# Volume per atom, band gap and effective hole mass of crystals of 5 elements: calculated values

Below, 15 crystals of 5 elements are listed together with their volume per atom, band gap and effective hole mass, which were obtained from PBE calculations in VASP 6.6.1.

```
crystal                volume per atom (Å³)  band gap (eV)  hole mass (mₑ)
ZnCd3Te2SeS (Pmm2)                    30.25          0.454            0.15
Al5GaSb4AsP (Pm)                      27.28          0.461            0.16
NaLiTaNbSe6 (R3)                      23.89          0.590            0.63
Cs2LiSbIBr5 (Cm)                      40.29          0.716            1.70
YSc2AlGa2N6 (Pmm2)                    11.17          1.069            0.53
Cs2CdFeGe6N6 (Fm-3m)                  30.89          1.526            0.94
Mg2Zn2TeSe2S (Fmm2)                   25.77          1.679            0.39
In4Tl4IBr4Cl3 (I4mm)                  33.18          1.681            0.45
Cs2CdPbBr3Cl3 (Cmmm)                  36.65          1.692            0.35
MgAl3InCdS8 (R3m)                     20.47          1.869            1.31
SrLaTlWO6 (F-43m)                     16.10          2.272            0.99
Lu2TaNbSi4O16 (P-4m2)                 11.02          2.719            2.51
CsKScAgCl6 (F-43m)                    28.98          3.270            0.93
Li2Al2Si3GeO12 (P1)                   10.31          4.520            2.16
KBe2BCl2O3 (R32)                      16.83          5.673            2.14
```

The smallest effective hole mass was calculated for ZnCd3Te2SeS and the largest for Lu2TaNbSi4O16, with values of 0.15 mₑ and 2.51 mₑ respectively. Crystals with a larger effective hole mass tend to have a larger band gap as well. Against the trend, a larger effective hole mass is found for Cs2LiSbIBr5 than for Cs2CdPbBr3Cl3 (1.70 mₑ and 0.35 mₑ), whereas the band gap of Cs2LiSbIBr5 is smaller: 0.716 eV, compared with 1.692 eV.

It is known that band gaps from PBE are usually smaller than those measured.